**Calculation results for crystals of space group C2/c, longitudinal speed of sound and mean nearest-neighbour distance**

The table lists the longitudinal speed of sound and mean nearest-neighbour distance of 8 crystals of space group C2/c. All values were calculated with PBE in the unnamed plane-wave code.

| crystal | longitudinal speed of sound (km/s) | mean nearest-neighbour distance (Å) |
|---|---|---|
| BaCuAgO2 | 3.68 | 2.041 |
| BaS2 | 3.78 | 2.476 |
| NaLiAg2O2 | 3.83 | 2.110 |
| LaTaO4 | 4.95 | 1.992 |
| LuTaO4 | 5.09 | 1.966 |
| ScTaO4 | 5.65 | 1.950 |
| YTaO4 | 5.66 | 1.971 |
| ScNbO4 | 6.51 | 1.936 |

- In most pairs of crystals, the one with the larger mean nearest-neighbour distance has the lower longitudinal speed of sound.
- BaS2 is an exception. Its mean nearest-neighbour distance is larger than that of BaCuAgO2, 2.476 Å against 2.041 Å. Yet its longitudinal speed of sound is higher, 3.78 km/s against 3.68 km/s.
- The longitudinal speed of sound ranges from 3.68 km/s for BaCuAgO2 to 6.51 km/s for ScNbO4.